### Crystals that contain iron: Young's modulus, mean nearest-neighbour distance and density

Listed below are Young's modulus, mean nearest-neighbour distance and density of 16 crystals that contain iron. Every value was calculated with SevenNet-0 using SevenNet 0.13.0.

| crystal | structure | Young's modulus (GPa) | mean nearest-neighbour distance (Å) | density (g/cm³) |
|---|---|---|---|---|
| FeTeO4F | C2/c | 64.24 | 1.8873 | 4.25 |
| MnIn4FeO8 | F-43m | 109.95 | 2.1265 | 6.09 |
| InFeO3 | cubic perovskite | 104.31 | 2.0830 | 6.38 |
| Fe3NiB4 | Pmn2_1 | 220.12 | 1.9437 | 7.04 |
| V4Fe4BiSb3 | P-43m | 33.23 | 2.5103 | 8.28 |
| Ga2FeCo | Pmc2_1 | 81.60 | 2.4911 | 8.34 |
| MnFeCo6 | P4/mmm | 147.26 | 2.4726 | 8.82 |
| FePd | NiAs type | 126.40 | 2.6608 | 9.64 |
| MnFeNi9Pt | Amm2 | 159.68 | 2.4678 | 10.11 |
| Fe2Ni9Pt | Cmmm | 160.73 | 2.4635 | 10.19 |
| InFe2Co4Pb | R-3m | 100.33 | 2.5771 | 10.22 |
| Fe2Co2Ni3Pt | Pmm2 | 134.78 | 2.4953 | 10.69 |
| MnFe4W | P6_3mc | 192.65 | 2.4170 | 10.79 |
| Hf3Fe3GePb2 | P-6 | 36.31 | 2.6084 | 12.19 |
| Fe2CoPt | Pmmm | 138.23 | 2.5334 | 12.35 |
| FeCoNi2PdPt3 | Pmm2 | 155.19 | 2.5650 | 14.33 |

As a rule, a higher density goes with a larger mean nearest-neighbour distance in this table. Compare MnFe4W with V4Fe4BiSb3: MnFe4W has the higher density, 10.79 g/cm³ against 8.28 g/cm³, and still its mean nearest-neighbour distance (2.4170 Å) is smaller than that of V4Fe4BiSb3 (2.5103 Å). In Fe2Co2Ni3Pt versus FePd the tendency breaks down too. Although Fe2Co2Ni3Pt has the higher density, at 10.69 g/cm³ against 9.64 g/cm³, the mean nearest-neighbour distance of Fe2Co2Ni3Pt (2.4953 Å) is smaller than that of FePd (2.6608 Å). For the 3 crystals that contain oxygen, the mean density comes to 5.57 g/cm³. The other crystals give a mean of 10.23 g/cm³. At the top of the range, FeCoNi2PdPt3 reaches a density of 14.33 g/cm³. At the bottom stands FeTeO4F with 4.25 g/cm³.